## Band gap, formation energy and effective hole mass of crystals that contain germanium, calculated values

Here are the calculated band gap, formation energy and effective hole mass for 12 crystals that contain germanium, obtained with r2SCAN in GPAW 26.7.0. The mean atomic mass is not an output of the calculations but is fixed by the formula.

```
crystal,band gap (eV),formation energy (eV/atom),mean atomic mass (u),hole mass (mₑ)
ZrSi2GeO8 (P3m1),4.83,-2.635,29.0,1.831
Hf2SiGeO8 (Imm2),3.13,-2.893,48.8,1.723
SiGeSn2O8 (Cmmm),2.26,-2.007,38.8,1.410
SiGeSn2O8 (Imm2),2.51,-2.007,38.8,1.408
SiGeO4 (Cmmm),3.96,-2.289,27.5,1.290
MgGeO2 (R-3m),1.24,-1.648,32.2,0.553
Zn3SiGe2C3S3 (P31c),1.82,-0.144,41.8,0.518
GeSnTeSe (Cm),0.32,-0.199,99.5,0.296
Si9Ge2Sn (Fmm2),0.35,0.154,43.1,0.240
Si9GeSn2 (Fmm2),0.37,0.181,46.9,0.236
Si9Ge (I-4),0.76,0.004,32.5,0.210
CsGeBrCl2 (Cm),1.60,-1.479,71.3,0.202
```

In most cases, the crystal with the higher formation energy has the smaller effective hole mass. Not every pair follows the tendency. Si9Ge2Sn has a higher formation energy than CsGeBrCl2 (0.154 eV/atom against −1.479 eV/atom), yet its effective hole mass of 0.240 mₑ is larger than the 0.202 mₑ of CsGeBrCl2. ZrSi2GeO8 has the largest effective hole mass in the table (1.831 mₑ). The smallest effective hole mass belongs to CsGeBrCl2 (0.202 mₑ).